Ionisation energy, band gap and electron affinity in a set of films with (010) faces

Calculations with rev-vdW-DF2, run in CP2K, provide the ionisation energy, band gap and electron affinity of the 7 films with (010) faces listed below. Before the calculations, the structures were relaxed with PBEsol.

```
crystal             crystal structure    film  ionisation energy (eV)  band gap (eV)  electron affinity (eV)
Ge5C3(010)                         Cm   6.7 Å                   4.655           0.24                   4.420
Ge4SnTe5(010)                      Cm   4.2 Å                   4.410           0.42                   3.992
GeSnTe2(010)                       Cm   8.6 Å                   4.555           0.52                   4.037
GeSnSb2Te3Se2(010)                 Cm  11.8 Å                   4.666           0.59                   4.079
Al2Ga3Sb4As(010)                   Cm   8.6 Å                   4.727           0.68                   4.048
Ga2SeS2(010)                       Cc  13.1 Å                   6.096           1.31                   4.782
Y2Si2O7(010)                   P2_1/c  10.8 Å                   6.740           4.08                   2.664
```

The extremes of the band gap in this set are Y2Si2O7(010), at 4.08 eV, and Ge5C3(010), at 0.24 eV, the former being the largest and the latter the smallest. As a rule, those crystals whose band gap is larger also have an ionisation energy that is higher. Not every crystal fits. Ge4SnTe5(010) has a larger band gap than Ge5C3(010) (0.42 eV against 0.24 eV), but a lower ionisation energy (4.410 eV against 4.655 eV). Splitting the table into the 4 crystals that contain germanium and the remainder gives mean band gaps of 0.44 eV and 2.02 eV, respectively.